# Maximum atomic spin moment and maximum gap near the Fermi level for a set of point defects in crystals that contain oxygen

I ran r2SCAN+rVV10 calculations in the unnamed code for 14 point defects in crystals that contain oxygen, and the table below gives the maximum atomic spin moment and maximum gap near the Fermi level that came out of them. Before these calculations, the structures were relaxed with r2SCAN.

| crystal | crystal structure | defect | max. spin moment of an atom (μB) | max. gap near the Fermi level (eV) |
|---|---|---|---|---|
| BiFeO3 | R3c | P-doped, cell of 30 atoms | 3.7 | 0.2 |
| LiLa2FeO6 | R-3 | La vacancy, cell of 39 atoms | 2.4 | 0.8 |
| Ba2LaRuO6 | P-1 | Ir-doped, cell of 40 atoms | 1.8 | 0.2 |
| Ni2SiO4 | spinel | Se-doped, cell of 28 atoms | 1.7 | 0.8 |
| Sr2NiTeO6 | I4/m | La-doped, cell of 50 atoms | 1.6 | 1.6 |
| Sc3GaO6 | R-3 | Sc vacancy (site 2 of 2), cell of 39 atoms | 0.7 | 3.8 |
| BaTiO3 | R3m | N-doped, cell of 35 atoms | 0.6 | 1.2 |
| MgV2O6 | Amm2 | N-doped, cell of 36 atoms | 0.5 | 0.8 |
| Y2TaNbO8 | C2 | P-doped, cell of 24 atoms | 0.4 | 1.3 |
| Ga4GeO8 | C2/m | Hg-doped, cell of 26 atoms | 0.3 | 1.1 |
| CaCdSi2O6 | C2/c | Cd vacancy, cell of 39 atoms | 0.3 | 4.3 |
| AlCuO2 | P6_3/mmc | As-doped, cell of 32 atoms | 0.2 | 0.9 |
| MgZnSiO4 | Imma | B-doped, cell of 56 atoms | 0.1 | 3.5 |
| BaGeB2O6 | R-3 | Ga-doped, cell of 70 atoms | 0.1 | 4.7 |

Among the crystals that contain silicon, of which there are 3, the mean maximum gap near the Fermi level comes to 2.9 eV. The other crystals have a mean of 1.5 eV. The maximum atomic spin moment and the maximum gap near the Fermi level broadly run against each other here, so that a larger maximum atomic spin moment usually comes with a smaller maximum gap near the Fermi level. The Sc vacancy in Sc3GaO6 and As-doped AlCuO2 go against the trend. With a maximum atomic spin moment of 0.7 μB, the Sc vacancy in Sc3GaO6 lies above As-doped AlCuO2 at 0.2 μB, while its maximum gap near the Fermi level is larger, at 3.8 eV against 0.9 eV.